**Calculated change in volume per atom, gap between filled and empty levels and distance to the site's neighbours for mercury-doped crystals that contain tellurium**

This table records the calculated change in volume per atom, gap between filled and empty levels and distance to the site's neighbours for 7 mercury-doped crystals that contain tellurium. All calculations were done with PBEsol in VASP 6.6.1.

```
crystal    crystal structure                      defect  change in volume (%)  gap between filled and empty levels (eV)  mean distance to neighbours (Å)
MgTe                wurtzite  Hg-doped, cell of 36 atoms                   0.2                                     1.905                           2.8268
CdTe             zinc blende  Hg-doped, cell of 32 atoms                   0.1                                     0.536                           2.8221
Mg2Cd3Te5                R3m  Hg-doped, cell of 30 atoms                   0.1                                     0.933                           2.8196
ZnCd2Te3                P3m1  Hg-doped, cell of 24 atoms                   0.1                                     0.521                           2.7960
Cd4Te3Se                 R3m  Hg-doped, cell of 32 atoms                   0.2                                     0.154                           2.7550
Cd4TeSe2S               P3m1  Hg-doped, cell of 32 atoms                   0.2                                     0.000                           2.6377
Li2ZrTeO6                 R3  Hg-doped, cell of 40 atoms                   4.2                                     0.000                           2.1690
```

Hg-doped MgTe gave the largest distance to the site's neighbours of all the crystals listed (2.8268 Å), and Hg-doped Li2ZrTeO6 gave the smallest distance to the site's neighbours (2.1690 Å). Crystals with a larger gap between filled and empty levels mostly had a larger distance to the site's neighbours as well. The tendency did not hold for Hg-doped Mg2Cd3Te5 and Hg-doped CdTe. Although the gap between filled and empty levels of Hg-doped Mg2Cd3Te5 was larger (0.933 eV, compared with 0.536 eV), its distance to the site's neighbours came out smaller (2.8196 Å, compared with 2.8221 Å).